**The net spin moment per atom, volume per atom and formation energy of crystals that contain europium**

The 11 crystals that contain europium in the table below are compared by their net spin moment per atom, volume per atom and formation energy, which were computed with VASP at the PBE+U level.

```
crystal	structure	net moment per atom (μB)	volume per atom (Å³)	formation energy (eV/atom)
Eu12Fe6Au	Im-3	3.92	30.5	0.208
EuNb3W3Sn5	R-3m	0.58	20.8	-0.022
EuCo6Sn6	P6/mmm	0.46	16.9	-0.086
EuTl2RhSi2	Imma	1.23	24.5	-0.099
Na3LiEu2Si8	Ima2	1.00	23.5	-0.158
EuNi4B	P6/mmm	1.14	12.9	-0.248
EuYMg2Ni8	R3m	0.45	14.5	-0.264
Eu3Pd7BC	P6_3/mmc	1.77	17.7	-0.419
EuLuCuS3	Cmcm	1.17	21.1	-1.926
EuMnSiO4	P2_12_12_1	0.00	14.2	-2.959
EuZr3O4F6	Fm-3m	0.50	12.0	-4.040
```

- Crystals with a larger volume per atom tend to have a larger net spin moment per atom as well, although this is a general tendency and not a strict rule.
- Not all crystals fit this pattern, as the case of EuCo6Sn6 and EuNi4B shows: the volume per atom of EuCo6Sn6 is larger (16.9 Å³ against 12.9 Å³), while its net spin moment per atom is smaller (0.46 μB against 1.14 μB).
- This is not the only exception, as the values for Na3LiEu2Si8 and Eu3Pd7BC show too: at 23.5 Å³, the volume per atom of Na3LiEu2Si8 is larger than the 17.7 Å³ of Eu3Pd7BC, but the net spin moment per atom of Na3LiEu2Si8, 1.00 μB, is smaller than the 1.77 μB of Eu3Pd7BC.